### Results for crystals that contain germanium: formation energy, density and volume per atom

PBEsol calculations in VASP gave the formation energy, density and volume per atom listed here for 11 crystals that contain germanium. The mean atomic mass was derived from the formula alone.

| crystal | structure | formation energy (eV/atom) | density (g/cm³) | volume per atom (Å³) | mean atomic mass (u) |
|---|---|---|---|---|---|
| Cs2HgGeBr6 | P4/mmm | -1.2027 | 5.07 | 33.380 | 101.85 |
| Hf2Si3Ge5 | I-4m2 | 0.3287 | 5.63 | 23.712 | 80.44 |
| ZrSiGe2O8 | P3 | -2.3332 | 2.80 | 19.387 | 32.71 |
| Ti3GeO8 | P2 | -2.7947 | 4.79 | 9.938 | 28.69 |
| Mn2AlCo4Ge | P4/mmm | -0.3298 | 8.25 | 11.203 | 55.65 |
| Si6Ge2PbC5 | R3m | 0.3718 | 4.82 | 14.300 | 41.50 |
| Ge4TeSe2S | P4/mmm | -0.1715 | 5.72 | 22.070 | 76.02 |
| Hf2Nb2Si3Ge | Pm | -0.6922 | 9.01 | 16.126 | 87.46 |
| Sr10Si3Ge3 | F222 | -0.5050 | 3.90 | 31.383 | 73.65 |
| Si2GeN4 | Cc | -0.8310 | 4.32 | 10.150 | 26.40 |
| Al2GeO5 | Pnma | -2.5960 | 3.88 | 11.051 | 25.82 |

Of the crystals listed, Cs2HgGeBr6 had the largest volume per atom, 33.380 Å³, and Ti3GeO8 the smallest volume per atom, 9.938 Å³. A tendency showed between mean atomic mass and volume per atom: the two mostly rose together. Against this tendency, Hf2Nb2Si3Ge had a higher mean atomic mass than Sr10Si3Ge3 (87.46 u and 73.65 u) but a smaller volume per atom (16.126 Å³ and 31.383 Å³). These results say nothing about whether each crystal can be made. Some of them exist only on paper.